The table below lists the effective hole mass and band gap of 10 crystals of 5 elements, as they were calculated with mBJ in VASP. Relaxation of the crystal structures had been carried out earlier, with r2SCAN.

| crystal | structure | hole mass (mₑ) | band gap (eV) |
|---|---|---|---|
| YScTaNbO8 | P2 | 2.406 | 4.463 |
| YTaNbInO8 | P2 | 2.357 | 4.500 |
| LaLuScAlO6 | R3 | 2.034 | 4.368 |
| ZnCdSiGeO6 | Pc | 1.957 | 3.956 |
| BaMgZrHfO6 | I-4 | 1.524 | 5.018 |
| AlInHgTe2S2 | C2 | 0.469 | 1.578 |
| Zn2Cd2TeSeS2 | Amm2 | 0.437 | 1.921 |
| Al2Ga2SbAs2P | Aem2 | 0.255 | 1.432 |
| Al5In3Sb3As2P3 | Pm | 0.246 | 0.726 |
| SnH5CI3N2 | Amm2 | 0.142 | 1.180 |

The band gap and the effective hole mass went largely together: a larger band gap usually came with a larger effective hole mass. An exception was found in BaMgZrHfO6 and YScTaNbO8. Although the band gap was larger for BaMgZrHfO6 (5.018 eV) than for YScTaNbO8 (4.463 eV), the effective hole mass of BaMgZrHfO6 was smaller: 1.524 mₑ against 2.406 mₑ.

The 5 crystals that contain oxygen had a mean band gap of 4.461 eV, the others one of 1.367 eV. Of all the crystals listed, BaMgZrHfO6 had the largest band gap and Al5In3Sb3As2P3 the smallest.